Listed below are 10 films that contain oxygen. For each, the surface energy and mean nearest-neighbour distance were calculated with rigid-ion Morse, using LAMMPS.

```
crystal         crystal structure    film  surface energy (J/m²)  mean nearest-neighbour distance (Å)
MgSnO3(0001)                  R-3   9.5 Å                    1.0                                 2.00
SrCa3O4(010)                 C2/m   8.6 Å                    1.3                                 2.37
AlCuO2(11-20)            P6_3/mmc   7.1 Å                    1.5                                 1.81
TiO2(110)                  rutile   9.6 Å                    1.7                                 1.89
Ti2GeSnO8(010)               Immm   9.8 Å                    1.8                                 1.89
MgGeO3(11-20)                 R-3   4.9 Å                    1.8                                 1.82
Mg3Zn2O5(001)                Immm  15.0 Å                    2.0                                 2.07
MgNiO2(11-20)                R-3m   7.4 Å                    2.0                                 2.04
ZrSiO4(101)                I4_1/a  12.9 Å                    2.3                                 1.71
MgZn4O5(100)                 C2/m   8.7 Å                    2.7                                 1.97
```

Knowing the surface energy of a crystal here gives no clear hint about its mean nearest-neighbour distance. The largest value of the surface energy is 2.7 J/m², for MgZn4O5(100). The smallest is 1.0 J/m², for MgSnO3(0001).